I ran revPBE calculations in SIESTA for 12 crystals that contain molybdenum, and the table collects the resulting density of states near the Fermi level, density, Fermi velocity and mean nearest-neighbour distance.

| crystal | structure | DOS within 0.2 eV of the Fermi level (states/eV per atom) | density (g/cm³) | mean Fermi velocity (×10⁵ m/s) | mean nearest-neighbour distance (Å) |
|---|---|---|---|---|---|
| Hf2TiMo | Heusler | 1.52 | 10.64 | 3.686 | 2.938 |
| NbMo | Cmmm | 0.64 | 9.20 | 7.313 | 2.792 |
| TaWMo2 | P2/m | 0.41 | 13.93 | 7.254 | 2.768 |
| WMo2 | Fmmm | 0.58 | 12.90 | 7.022 | 2.753 |
| TiRe2Mo | Heusler | 0.39 | 13.85 | 4.043 | 2.719 |
| NbMo2 | CdI2 type | 0.93 | 9.15 | 5.468 | 2.715 |
| TiCr2Mo | Heusler | 1.05 | 7.37 | 4.048 | 2.628 |
| TiCo2Mo | Heusler | 0.71 | 7.91 | 3.129 | 2.613 |
| TiMn2Mo | Heusler | 0.37 | 7.85 | 3.454 | 2.593 |
| RuMoN2 | P-3m1 | 0.90 | 9.21 | 3.515 | 2.172 |
| VMoC2 | P-3m1 | 0.77 | 7.03 | 2.932 | 2.153 |
| CrMoN2 | P-3m1 | 0.69 | 7.89 | 4.309 | 2.083 |

If I sort the table by mean nearest-neighbour distance, Hf2TiMo comes out on top at 2.938 Å and CrMoN2 at the bottom at 2.083 Å. The mean nearest-neighbour distance and the density largely move in step: the larger the one, the higher the other, as a rule. NbMo and TiRe2Mo break the pattern. With 2.792 Å, NbMo has the larger mean nearest-neighbour distance (against 2.719 Å for TiRe2Mo), while its density of 9.20 g/cm³ is lower than the 13.85 g/cm³ of TiRe2Mo. A further case is TiCr2Mo compared with RuMoN2. Here TiCr2Mo has the larger mean nearest-neighbour distance (2.628 Å, against 2.172 Å for RuMoN2), and still its density of 7.37 g/cm³ is lower than the 9.21 g/cm³ I obtained for RuMoN2. For NbMo and TaWMo2, the mean nearest-neighbour distances of 2.792 Å and 2.768 Å are practically the same, while the densities of 9.20 g/cm³ and 13.93 g/cm³ differ clearly.